Below are the mean nearest-neighbour distance and band gap of 8 sheets that contain iodine. All values were calculated with PBE, using GPAW.

```
crystal     mean nearest-neighbour distance (Å)  band gap (eV)
Zn2IN                                     2.163            0.7
Y2C2IBr                                   2.219            0.0
PbIF                                      2.855            2.3
AgHgI2                                    2.863            0.0
BiSbIBr5                                  2.877            2.5
In4ICl3                                   2.920            2.0
Bi2I3Br2Cl                                2.922            2.7
BiSbI3Br3                                 2.931            2.4
```

The largest mean nearest-neighbour distance belongs to BiSbI3Br3 (2.931 Å), the smallest mean nearest-neighbour distance to Zn2IN (2.163 Å). The band gap and the mean nearest-neighbour distance tend to rise together. An exception: Zn2IN, with a larger band gap than AgHgI2 (0.7 eV against 0.0 eV), has a mean nearest-neighbour distance of 2.163 Å, which is smaller than the 2.863 Å of AgHgI2.